## Values of band gap and volume per atom for crystals that contain sodium

The table lists the band gap and volume per atom of 10 crystals that contain sodium, calculated with LDA in SIESTA. Only the mean atomic mass is taken directly from the formula.

```
crystal        structure  mean atomic mass (u)  band gap (eV)  volume per atom (Å³)
NaBr2F            P4/mmm                    50           0.00                  21.7
NaZnO4              P2/m                    25           0.00                  10.2
Na3InO2             Pmmm                    36           0.00                  16.3
NaPd               Fd-3m                    65           0.00                  16.6
BaNaP              P-62m                    64           0.69                  26.8
NaNb2AgO6             R3                    41           1.67                  11.6
NaLiTe            P4/nmm                    53           2.32                  23.3
NaLiSe            P4/nmm                    36           2.60                  20.7
NaLiS             P4/nmm                    21           3.23                  16.6
NaLiTa2Ge2O10         C2                    44           3.28                  12.0
```

The values of band gap and mean atomic mass in the table appear unrelated. The band gap decreases at each step of the series NaLiS 3.23 eV, NaLiSe 2.60 eV, NaLiTe 2.32 eV, where a single element moves down its group.